For 7 crystals of two elements we calculated the maximum atomic spin moment and volume per atom with r2SCAN in VASP, and the results are in the table below.

| crystal | structure | max. spin moment of an atom (μB) | volume per atom (Å³) |
|---|---|---|---|
| Co7W | Fm-3m | 2.10 | 11.1 |
| Ni2Pd | P-3m1 | 0.85 | 12.3 |
| HfCo2 | cubic Laves | 1.29 | 13.0 |
| ThFe2 | cubic Laves | 2.46 | 17.4 |
| FeSn | P6/mmm | 2.58 | 18.4 |
| VTe2 | Pa-3 | 2.56 | 26.1 |
| GdSb | rock salt | 6.79 | 30.8 |

The largest volume per atom in the table belongs to GdSb (30.8 Å³), the smallest volume per atom to Co7W (11.1 Å³). On the whole, the volume per atom and the maximum atomic spin moment go up together: a larger volume per atom tends to come with a larger maximum atomic spin moment. Ni2Pd and Co7W go the other way. Although the volume per atom of Ni2Pd (12.3 Å³) is larger than that of Co7W (11.1 Å³), the maximum atomic spin moment of Ni2Pd (0.85 μB) is smaller than that of Co7W (2.10 μB).